# Point defects in crystals that contain molybdenum and their change in volume per atom and distance to the site's neighbours

Below, 16 point defects in crystals that contain molybdenum are compared by their change in volume per atom and distance to the site's neighbours. Every entry is a calculated result, obtained with rVV10 in the unnamed plane-wave code.

```
crystal     crystal structure                      defect  change in volume (%)  mean distance to neighbours (Å)
Mo2Te3S                    Cm                     16.7% P                  -5.2                            2.440
Mo2Te3Se                 P3m1                    16.7% Sb                  -1.6                            2.843
WMo3Te8                 P-6m2                    12.5% Sb                  -1.3                            2.834
ZrMoTe4                P2_1/m                    12.5% Ta                  -0.5                            2.845
ReMo3Te8                 Pmm2                    3.12% Sb                  -0.5                            2.805
Mo4Te4Se3S               P3m1  Sb-doped, cell of 36 atoms                  -0.4                            2.807
WMo3Te6Se2               P3m1   V-doped, cell of 36 atoms                  -0.4                            2.631
W3MoS8                  P-6m2  Cl-doped, cell of 36 atoms                  -0.1                            2.562
WMoS4                      Cm  As-doped, cell of 36 atoms                   0.0                            2.580
TiWMo2Te8                Imm2  Bi-doped, cell of 24 atoms                   0.2                            3.014
MoO3                   P2_1/m                    12.5% Bi                   1.4                            2.084
NbMoS4                  P-6m2                    6.25% Sb                   2.4                            2.981
WMoTe2Se2                P3m1                    16.7% Sb                   3.0                            2.836
WMo3S8                   Imm2  Sb-doped, cell of 24 atoms                   4.1                            2.574
Mo2Te2SeS                  Cm                      25% In                   5.3                            2.822
MoSe2                P6_3/mmc                      25% Ca                   5.6                            2.914
```

The change in volume per atom ranges from -5.2 % for Mo2Te3S with 16.7% P to 5.6 % for MoSe2 with 25% Ca. In this table, the distance to the site's neighbours and the change in volume per atom show no clear relation. With distances to the site's neighbours of 2.845 Å and 2.822 Å, ZrMoTe4 with 12.5% Ta and Mo2Te2SeS with 25% In are close in distance to the site's neighbours. In change in volume per atom they are far apart, at -0.5 % and 5.3 %.